### Density and band gap of crystals that contain hydrogen

Calculations with PBE+D3(BJ) in VASP gave density and band gap for 14 crystals that contain hydrogen. The results are listed below.

| crystal | density (g/cm³) | band gap (eV) |
|---|---|---|
| TiHSe2 (P-3m1) | 5.691 | 0.0 |
| ZrHSe2 (P-3m1) | 6.028 | 0.0 |
| SnH3 (ReO3 type) | 3.323 | 0.0 |
| HSe12 (C2) | 5.271 | 0.0 |
| Sn8HSe8 (F-43m) | 6.209 | 0.0 |
| Sc12H (P1) | 2.988 | 0.0 |
| Na3TeH (Pm-3m) | 3.276 | 2.9 |
| AsPH8C4S2O (P-1) | 2.086 | 3.0 |
| Na3HSe (Pm-3m) | 2.832 | 3.1 |
| HCBr3 (P6_3) | 3.477 | 3.5 |
| NaH (rock salt) | 1.520 | 3.9 |
| H5C3 (P-1) | 1.078 | 4.6 |
| HBr (Cmc2_1) | 2.995 | 4.7 |
| H4CO (P2_12_12_1) | 1.059 | 5.6 |

Sorted by density, the crystals show a mostly falling band gap. A crystal with a higher density usually has a smaller band gap. Compare HCBr3 and Sc12H. For HCBr3, the density is 3.477 g/cm³, for Sc12H it is 2.988 g/cm³. So the density of HCBr3 is higher. But the band gap of HCBr3, 3.5 eV, is larger than that of Sc12H, 0.0 eV. Calculated band gaps from PBE+D3(BJ) usually fall short of measured band gaps.